Calculated electron affinity, minimum direct gap and ionisation energy for films with (110) faces

The table below lists the electron affinity, minimum direct gap and ionisation energy of 10 films with (110) faces, calculated with PBE in GPAW. Before these calculations, the structures had been relaxed with LDA.

| crystal | crystal structure | film | electron affinity (eV) | minimum direct gap (eV) | ionisation energy (eV) |
|---|---|---|---|---|---|
| CaF2(110) | fluorite | 20.7 Å | 0.917 | 5.730 | 6.65 |
| CsCl(110) | – | 8 Å, Cs at the surface | 0.950 | 4.447 | 5.40 |
| CsRb2Cl3(110) | – | 8 Å, Rb at the surface | 1.302 | 4.298 | 5.60 |
| SiO2(110) | rutile | 8.8 Å | 4.001 | 3.653 | 7.65 |
| MgO(110) | zinc blende | 9.6 Å | 2.485 | 3.250 | 5.52 |
| In3AsP2(110) | – | 12 Å, As at the surface | 3.846 | 1.063 | 4.91 |
| ZrSnS4(110) | Imma | 7.6 Å | 5.137 | 1.008 | 6.11 |
| CsAg2Cl3(110) | – | 8 Å, Ag at the surface | 6.228 | 0.762 | 6.92 |
| CdO(110) | zinc blende | 10.6 Å | 5.244 | 0.415 | 5.66 |
| In4Se3(110) | Pnnm | 9.3 Å | 4.263 | 0.278 | 4.47 |

In this table, the ionisation energy and the electron affinity are not related in any clear way. CsRb2Cl3(110) and CdO(110) have nearly the same ionisation energy (5.60 eV and 5.66 eV), but clearly different electron affinities: 1.302 eV against 5.244 eV. The ionisation energy ranges from 4.47 eV for In4Se3(110) to 7.65 eV for SiO2(110).